### Crystals of space group I4/m: density and volume per atom

The values of density and volume per atom shown here for 13 crystals of space group I4/m were obtained from calculations with PBE, run in VASP. The mean atomic mass is not a result of the calculations, but follows directly from the chemical formula.

```
crystal  density (g/cm³)  volume per atom (Å³)  mean atomic mass (u)
VN2                  5.7                  7.69                 26.32
AlRu4               10.3                 13.92                 86.25
Cd4Te                7.6                 25.30                115.45
Nb5N                 8.2                 16.17                 79.76
Hf5H2               12.6                 16.87                127.78
Si4C                 3.3                 12.44                 24.87
IrRu4               14.2                 13.97                119.30
Ti4Mo                5.6                 16.90                 57.48
TaW4                18.0                 16.91                183.26
Mg2S                 2.2                 20.14                 26.89
Sb2Se5               5.3                 28.51                 91.20
SiSn4                6.4                 26.24                100.58
WH3Cl4               3.0                 22.58                 41.08
```

Of all the entries, TaW4 reaches the highest density and Mg2S the lowest, with 18.0 g/cm³ and 2.2 g/cm³ respectively. As a rule, though not without exceptions, the mean atomic mass is higher for crystals whose density is higher. A departure from this pattern is seen for VN2 and Sb2Se5. Their densities are 5.7 g/cm³ and 5.3 g/cm³, so VN2 has the higher density, but the mean atomic masses are 26.32 u and 91.20 u, so the mean atomic mass of VN2 is lower. Sb2Se5 is less dense than VN2 even though its atoms are heavier on average. The reason is that the volume per atom of Sb2Se5 is 28.51 Å³, compared with 7.69 Å³ for VN2, and in the ratio that defines density this larger volume wins out.